Calculations with r2SCAN in VASP gave the effective electron mass, density, mean nearest-neighbour distance and formation energy shown below for 15 crystals that contain arsenic.

```
crystal           structure  electron mass (mₑ)  density (g/cm³)  mean nearest-neighbour distance (Å)  formation energy (eV/atom)
NbRuAs         half-Heusler                0.30             8.54                               2.5706                       -0.61
Mg4ZnHgAs4             P3m1                0.21             5.28                               2.6688                       -0.51
AlGa4Sb3As2            Imm2                0.04             5.17                               2.5250                       -0.31
CdSiSbAs         I2_12_12_1                0.06             5.17                               2.5157                       -0.07
CuAsF4                 R-3m                1.24             4.96                               2.0944                       -1.58
Co2As2O7               C2/m                3.97             4.89                               1.7701                       -1.31
Al3GaIn2SbAs5            Cm                0.08             4.74                               2.5006                       -0.45
InAsO4               P3_121                0.38             4.71                               1.7555                       -1.52
Sr3As4                 Fdd2                0.38             4.63                               2.7725                       -1.16
Al2In6AsP7             P3m1                0.11             4.36                               2.4864                       -0.43
YAlAs2                 P3m1                0.14             3.91                               2.5405                       -0.82
RbAsF6                  R-3                0.90             3.85                               1.8956                       -2.65
Al5Sb2As2P              R3m                0.36             3.73                               2.4876                       -0.44
Ca4As2O              I4/mmm                0.30             3.40                               2.5723                       -1.96
K2As4S7                C2/c                1.73             2.98                               2.3859                       -0.54
```

Of all entries, Co2As2O7 has the largest effective electron mass (3.97 mₑ). The smallest belongs to AlGa4Sb3As2 (0.04 mₑ). Crystals with a larger effective electron mass mostly have a lower formation energy. Compare K2As4S7 and Ca4As2O. The effective electron mass is 1.73 mₑ for K2As4S7 and 0.30 mₑ for Ca4As2O, and the formation energy is -0.54 eV/atom for K2As4S7 and -1.96 eV/atom for Ca4As2O. The crystal with the larger effective electron mass thus has the higher formation energy, against the tendency. For the 3 crystals that contain oxygen, the mean effective electron mass is 1.55 mₑ, compared with 0.46 mₑ for the others.